# Crystals that contain gallium: volume per atom and Debye temperature

For 8 crystals that contain gallium, the table gives the volume per atom and Debye temperature. These are calculated values, obtained with PBEsol in VASP.

| crystal | structure | volume per atom (Å³) | elastic Debye temperature (K) |
|---|---|---|---|
| Ga2Ag2TeSe3 | Fmm2 | 25.603 | 197.0 |
| Al2GaBi2P | Imm2 | 27.455 | 240.6 |
| Sr3Ga3SiGe2H3 | R3 | 18.422 | 370.7 |
| Al3Ga2As3P2 | Imm2 | 21.800 | 398.3 |
| GaP | Pa-3 | 18.358 | 446.2 |
| AlGaRu2 | Heusler | 13.269 | 483.5 |
| Sc3GaO | Pm-3m | 15.979 | 528.6 |
| Ga2InN3 | P-3m1 | 10.457 | 591.7 |

The volume per atom spans a range from 10.457 Å³ for Ga2InN3 up to 27.455 Å³ for Al2GaBi2P, which mark the smallest and largest values in the set. Crystals with a larger volume per atom tend to have a lower Debye temperature, though the trend has exceptions.

A case that breaks the pattern is Al2GaBi2P. Its volume per atom of 27.455 Å³ is larger than the 25.603 Å³ of Ga2Ag2TeSe3, and yet its Debye temperature, at 240.6 K, is higher than the 197.0 K of Ga2Ag2TeSe3. A mean volume per atom of 22.538 Å³ is found for the 3 crystals that contain phosphorus, against 16.746 Å³ for the remaining ones.

These results do not show that every listed crystal can be made. Several may exist only on paper.